## Table of bulk modulus and band gap for crystals that contain chlorine

Below you find the bulk modulus and band gap of 7 crystals that contain chlorine. None of these values were measured. They were calculated with PBE in GPAW.

| crystal | structure | bulk modulus (GPa) | band gap (eV) |
|---|---|---|---|
| CsBaBr2Cl | P4/mmm | 15 | 4.14 |
| Bi4PClO4 | C2/m | 47 | 0.45 |
| Cd2AsCl | P3m1 | 25 | 0.00 |
| Na3BrCl2 | P-6m2 | 22 | 3.90 |
| Sc2PBr2Cl | Pmmm | 57 | 0.00 |
| SrCdPCl | Pmm2 | 32 | 0.00 |
| CsTlBrCl | P4mm | 11 | 2.94 |

Let us start with the bulk modulus. Sc2PBr2Cl has the highest bulk modulus in the table, at 57 GPa. CsTlBrCl has the lowest, at 11 GPa. The band gap and the bulk modulus tend to move in opposite directions. Where the band gap is larger, the bulk modulus is usually lower. A few crystals may not follow this. Be careful with this trend. For Bi4PClO4, the band gap is 0.45 eV and the bulk modulus is 47 GPa. For Cd2AsCl, the band gap is 0.00 eV and the bulk modulus is 25 GPa. Here the larger band gap comes with a bulk modulus that is higher. Now split the table into two groups. 3 crystals contain phosphorus. Their mean bulk modulus is 45 GPa. The remaining crystals have a mean bulk modulus of 18 GPa.

Keep in mind that PBE tends to give band gaps that are too small. Measured band gaps are usually larger.